For this screening we calculated the bulk modulus, elastic constant C44 and shear modulus of 10 crystals that contain zirconium using MACE-MPA-0 as implemented in MACE 0.3.16, and the results are collected in the table. Mean atomic masses are included for reference. They come from the formulas, not from the calculations.

| crystal | bulk modulus (GPa) | C44 (GPa) | shear modulus (GPa) | mean atomic mass (u) |
|---|---|---|---|---|
| Zr3Ta4C7 (R3m) | 329.46 | 227 | 209.20 | 77.3 |
| ZrHfCN (P-6m2) | 236.60 | 103 | 134.09 | 73.9 |
| ZrMoCN (R3m) | 227.47 | 116 | 100.70 | 53.3 |
| ZrHfW2N4 (P-6m2) | 223.79 | 78 | 99.13 | 86.7 |
| Sr2ZrHfO6 (P4/mmm) | 159.66 | 77 | 93.39 | 54.1 |
| Ba3ZrHf2O9 (P4/mmm) | 156.04 | 85 | 92.83 | 66.9 |
| ZrNi4Cu (F-43m) | 181.78 | 93 | 81.94 | 64.9 |
| Zr10AlSnPb6 (P-31m) | 107.96 | 56 | 60.37 | 127.8 |
| ZrGe2SnO6 (P4/mmm) | 157.47 | 38 | 58.40 | 45.1 |
| ZrVAl6 (P4/mmm) | 109.35 | 79 | 57.18 | 38.0 |

Sorting the table by shear modulus shows that the bulk modulus mostly increases along with it, in the sense that a higher shear modulus tends to go with a higher bulk modulus. An exception to this trend shows up with Sr2ZrHfO6 and ZrNi4Cu. Although Sr2ZrHfO6 has the higher shear modulus of the two (93.39 GPa against 81.94 GPa), its bulk modulus is lower, at 159.66 GPa against 181.78 GPa. Among these crystals, Zr3Ta4C7 has the highest shear modulus, at 209.20 GPa, while ZrVAl6 has the lowest shear modulus, at 57.18 GPa.